### The band gaps of crystals that contain selenium

Calculations with rev-vdW-DF2 in CP2K gave the band gaps of 11 crystals that contain selenium. These values are collected in the table. Before these calculations, the structures had been relaxed with rVV10. The mean atomic mass was worked out from the formula. The calculations did not produce it.

| crystal | structure | band gap (eV) | mean atomic mass (u) |
|---|---|---|---|
| Sn3Pb3Te3SeS2 | Cm | 0.282 | 125.30 |
| Hf3Se2S4 | P-3m1 | 0.697 | 91.29 |
| Sn4TeSeSO | Pm | 0.294 | 91.18 |
| Sn2Te3Se | P3m1 | 0.000 | 116.53 |
| Ge4TeSeSO | Pm | 0.408 | 68.14 |
| Pt2Sn2Se5S3 | Pm | 0.419 | 93.22 |
| MoSnSeS3 | P3m1 | 0.000 | 64.97 |
| W3MoSe8 | Imm2 | 0.915 | 106.60 |
| Ge3Se2S4 | P-3m1 | 0.000 | 56.01 |
| Zr2Te3Se | P3m1 | 0.000 | 107.37 |
| Ti3Se2S4 | P-3m1 | 0.000 | 47.75 |

Sorting by the band gap does not sort the mean atomic mass in any clear way.